All values in the following table come from r2SCAN+rVV10 calculations in VASP and give the ionisation energy, minimum direct gap and electron affinity of 11 films that contain nitrogen. The geometries were taken from an earlier relaxation with PBE.

```
crystal           crystal structure                    film  ionisation energy (eV)  minimum direct gap (eV)  electron affinity (eV)
AlNO4(100)                      I-4                   9.2 Å                     7.7                      3.2                   4.593
Si3N4(0001)                       –   7 Å, N at the surface                     6.0                      2.3                   3.762
AlGa2N3(11-20)                 P3m1                   9.5 Å                     5.9                      2.1                   3.852
GaAlN2(11-20)                  P3m1                   7.9 Å                     5.9                      2.4                   3.528
GaN(10-10)                 wurtzite                   8.4 Å                     5.9                      1.8                   4.133
B2AsN(010)                     C2/m                   5.2 Å                     5.5                      0.6                   5.088
Si15Sb2N18(0001)                  –  7 Å, Sb at the surface                     5.4                      1.8                   3.743
MgZrN2(11-20)                  R-3m                   8.0 Å                     3.9                      1.1                   2.833
ScN(110)                  rock salt                  16.0 Å                     3.5                      0.8                   3.122
YScN2(100)                        –   8 Å, Y at the surface                     2.9                      0.2                   2.704
NbN(110)                     I4_1md                   7.2 Å                     2.9                      0.2                   2.664
```

If we separate out the 3 crystals that contain aluminium, their mean minimum direct gap is 2.6 eV, against 1.1 eV for the remainder of the table. Crystals with a higher ionisation energy mostly have a larger minimum direct gap as well, although the trend is not strict. One exception to this is B2AsN(010), which has a higher ionisation energy than MgZrN2(11-20) (5.5 eV against 3.9 eV), yet its minimum direct gap of 0.6 eV is smaller than the 1.1 eV of MgZrN2(11-20).